# Electron affinity, band gap and ionisation energy of films that contain oxygen

The values in the following table are the electron affinity, band gap and ionisation energy of 12 films that contain oxygen. I obtained them from PBE calculations carried out in SIESTA. The structures used here had been relaxed beforehand with PBEsol, not with the method of the calculations themselves.

| crystal | crystal structure | film | electron affinity (eV) | band gap (eV) | ionisation energy (eV) |
|---|---|---|---|---|---|
| Sr2HfTiO6(100) | I4/m | 5.6 Å | 1.4 | 3.59 | 5.025 |
| CuScO2(11-20) | P6_3/mmc | 4.8 Å | 1.8 | 2.12 | 3.925 |
| NbVO5(010) | Cm | 5.5 Å | 4.6 | 1.71 | 6.285 |
| WPbO4(001) | I4_1/a | 11.9 Å | 4.0 | 2.93 | 6.911 |
| SrMoSnO6(11-20) | P312 | 5.3 Å | 5.4 | 1.57 | 6.961 |
| Ga2O3(0001) | R-3c | 4.5 Å | 3.6 | 2.50 | 6.148 |
| Y2O3(100) | C2/m | 11.3 Å | 1.2 | 3.71 | 4.925 |
| GeO2(110) | C222_1 | 13.2 Å | 6.2 | 0.69 | 6.846 |
| ZrHfO4(010) | P2_1/m | 3.6 Å | 2.3 | 3.66 | 5.914 |
| MgO(110) | rock salt | 14.9 Å | 2.1 | 2.22 | 4.344 |
| HfO2(100) | Pca2_1 | 10.4 Å | 2.8 | 4.15 | 6.998 |
| LaScO3(100) | Pnma | 5.8 Å | 1.6 | 3.62 | 5.174 |

I find the largest electron affinity for GeO2(110) and the smallest for Y2O3(100), at 6.2 eV and 1.2 eV respectively. A larger electron affinity mostly goes with a higher ionisation energy in this table. The tendency does not hold for NbVO5(010) and HfO2(100): with 4.6 eV the electron affinity of NbVO5(010) is larger than the 2.8 eV of HfO2(100), while the ionisation energy of NbVO5(010), 6.285 eV, is lower than that of HfO2(100), 6.998 eV. I also find the tendency broken by CuScO2(11-20) and Sr2HfTiO6(100). The electron affinity of CuScO2(11-20) is larger, 1.8 eV compared with 1.4 eV for Sr2HfTiO6(100), but its ionisation energy is lower, at 3.925 eV against 5.025 eV.